## Crystals of space group P-4m2, band gap, mean nearest-neighbour distance and density

The band gap, mean nearest-neighbour distance and density in this table come from r2SCAN+SOC calculations in the unnamed code and cover 9 crystals of space group P-4m2. The mean atomic mass column comes from the chemical formula alone.

| crystal | mean atomic mass (u) | band gap (eV) | mean nearest-neighbour distance (Å) | density (g/cm³) |
|---|---|---|---|---|
| Al2W5Mo | 133.6 | 0.0 | 2.554 | 14.48 |
| RhIrMo6 | 108.9 | 0.0 | 2.552 | 11.84 |
| HgZnTe2 | 130.3 | 0.2 | 2.705 | 6.83 |
| In3AgAs2Se2 | 95.0 | 0.0 | 2.637 | 5.57 |
| HgPbS2 | 118.0 | 0.7 | 2.642 | 6.45 |
| ZrHf3O8 | 62.9 | 5.0 | 2.061 | 9.38 |
| Hf3GeO8 | 61.3 | 1.7 | 1.994 | 9.38 |
| Hf3SnO8 | 65.2 | 3.3 | 2.043 | 9.67 |
| Sc3AgAs2Se2 | 68.8 | 1.3 | 2.609 | 4.10 |

Of all entries, HgZnTe2 has the largest mean nearest-neighbour distance, at 2.705 Å, and Hf3GeO8 has the smallest, at 1.994 Å. As a rule, the larger the mean nearest-neighbour distance, the higher the mean atomic mass, although the trend is not strict. One exception is In3AgAs2Se2: its mean nearest-neighbour distance is larger than that of Al2W5Mo (2.637 Å against 2.554 Å), yet its mean atomic mass is lower (95.0 u against 133.6 u).